## A table of films with (110) faces that contain sulfur: electron affinity, surface energy, mean nearest-neighbour distance and band gap

The table brings together 8 films with (110) faces that contain sulfur and their electron affinity, surface energy, mean nearest-neighbour distance and band gap, every figure the result of a calculation with PBEsol, run in VASP 6.6.1.

```
crystal      crystal structure    film  electron affinity (eV)  surface energy (J/m²)  mean nearest-neighbour distance (Å)  band gap (eV)
RuS2(110)                 Pa-3   3.9 Å                   4.702                    1.9                                 2.17            0.1
TiSnS4(110)               Imma  12.5 Å                   5.573                    0.3                                 2.39            0.4
InAgS2(110)              I-42d   4.1 Å                   4.053                    0.4                                 2.41            2.0
CdS(110)           zinc blende   4.2 Å                   3.874                    0.4                                 2.45            2.1
SnS(110)                  Pnma   9.4 Å                   4.363                    0.4                                 2.55            0.7
NaLaS2(110)           I4_1/amd   4.1 Å                   2.046                    0.7                                 2.66            2.9
In2TeS(110)             Pmn2_1   7.8 Å                   4.687                    0.2                                 2.70            0.8
Pb2TeS(110)             P4/mmm   6.3 Å                   3.603                    0.1                                 2.84            0.8
```

The band gap spans the range from 0.1 eV for RuS2(110) to 2.9 eV for NaLaS2(110). The band gap and the electron affinity pull in opposite directions for most of these crystals, a larger band gap generally coming with a smaller electron affinity. One pair that breaks the pattern is InAgS2(110) and Pb2TeS(110). Although InAgS2(110) has a larger band gap (2.0 eV, compared with 0.8 eV for Pb2TeS(110)), its electron affinity is larger (4.053 eV, compared with 3.603 eV).